**Survey of crystals of space group P6_3/m with respect to band gaps**

Calculations with rSCAN in VASP 6.6.1 were carried out for 7 crystals of space group P6_3/m. The table gives the resulting band gaps. The geometries were taken from an earlier relaxation carried out with PBEsol. Mean atomic masses are included for reference. They follow from the formula and are not outputs of the calculations.

```
crystal	mean atomic mass (u)	band gap (eV)
YCl3	48.81	4.548
Si3N4	20.04	4.960
ScCl3	37.83	3.592
LaCl3	61.31	4.537
LuCl3	70.33	4.363
Sn3N4	58.88	0.510
Ge3N4	39.13	2.693
```

- At the two ends of the range in band gap are Sn3N4, with 0.510 eV, and Si3N4, with 4.960 eV.
- No clear relation between the mean atomic mass and the band gap can be seen in this table.
- For the 4 crystals that contain chlorine, the band gap averages 4.260 eV. The corresponding figure for the other crystals is 2.721 eV.
- The sequence ScCl3 3.592 eV, YCl3 4.548 eV, LaCl3 4.537 eV replaces one element by the next heavier member of its group. The band gap neither rises nor falls consistently along it.